## Calculated minimum optical phonon frequency and Fermi velocity of crystals of three elements

The table lists the minimum optical phonon frequency and Fermi velocity of 10 crystals of three elements, calculated with PBE in VASP.

```
crystal     structure  min. optical phonon at Γ (cm⁻¹)  mean Fermi velocity (×10⁵ m/s)
Ca2CdPd          Amm2                               71                            4.87
HfZnSb   half-Heusler                               82                            3.16
TiWC             P3m1                              178                            2.19
Ag2HN             R3m                             -417                            2.06
ZrNbN2          P-6m2                              155                            4.17
TaPtRu2       Heusler                              101                            2.88
InAgSn           P3m1                               41                            9.66
Zn2TeSe          Amm2                              -61                            4.72
RuWN2          P4/mmm                             -275                            3.80
HfVSi    half-Heusler                              176                            2.92
```

No consistent trend connects the minimum optical phonon frequency with the Fermi velocity in this table. Of all crystals listed, TiWC has the highest minimum optical phonon frequency (178 cm⁻¹), while Ag2HN has the lowest minimum optical phonon frequency (-417 cm⁻¹). The table reports imaginary phonon frequencies with a negative sign. Any such frequency implies that the structure is not stable in this form.